Estimated Vickers hardness, transverse speed of sound and minimum optical phonon frequency of crystals of space group Cm

For 17 crystals of space group Cm, we calculated the estimated Vickers hardness, transverse speed of sound and minimum optical phonon frequency with PET-MAD-S 1.6, using UPET 0.3.1, and collect the results here. Mean atomic mass is set by the formula alone and is not a calculated quantity.

| crystal | estimated Vickers hardness (GPa) | mean atomic mass (u) | transverse speed of sound (km/s) | min. optical phonon at Γ (cm⁻¹) |
|---|---|---|---|---|
| GaIn3Sb4 | 3.38 | 113 | 2.000 | 38.05 |
| Ga2In4As3P3 | 5.03 | 76 | 2.569 | 47.34 |
| In4SbP2N | 4.54 | 82 | 2.325 | 48.11 |
| Al4Ga2Sb5As | 4.46 | 78 | 2.542 | 48.41 |
| AlGa3Sb3P | 4.90 | 79 | 2.570 | 50.25 |
| In7AsP6 | 4.37 | 76 | 2.445 | 50.31 |
| GaIn2Sb2As | 3.87 | 103 | 2.140 | 50.38 |
| In8AsP7 | 4.38 | 76 | 2.453 | 50.95 |
| Ga2InSb2As | 4.32 | 95 | 2.273 | 52.15 |
| Al5InAs3P3 | 6.03 | 47 | 3.385 | 52.24 |
| AlGa3In2P6 | 6.15 | 54 | 3.162 | 58.34 |
| GaIn2AsP2 | 5.24 | 73 | 2.660 | 64.49 |
| Al8GaInP10 | 6.86 | 36 | 4.019 | 64.88 |
| Ga3SbAsP | 5.92 | 73 | 2.774 | 71.61 |
| Al3B5As8 | 8.69 | 46 | 3.622 | 72.71 |
| AlInBAs3 | 7.02 | 63 | 3.057 | 76.55 |
| Al3Ga2AsP4 | 7.04 | 42 | 3.738 | 92.38 |

On the whole, entries whose estimated Vickers hardness is higher also show a higher transverse speed of sound. Despite an estimated Vickers hardness of 4.54 GPa, higher than the 4.38 GPa of In8AsP7, In4SbP2N has a transverse speed of sound of 2.325 km/s, which is lower than the 2.453 km/s of In8AsP7. A further case is Al3B5As8 against Al8GaInP10. With 8.69 GPa, Al3B5As8 has the higher estimated Vickers hardness (against 6.86 GPa), but its transverse speed of sound is lower, at 3.622 km/s compared with 4.019 km/s.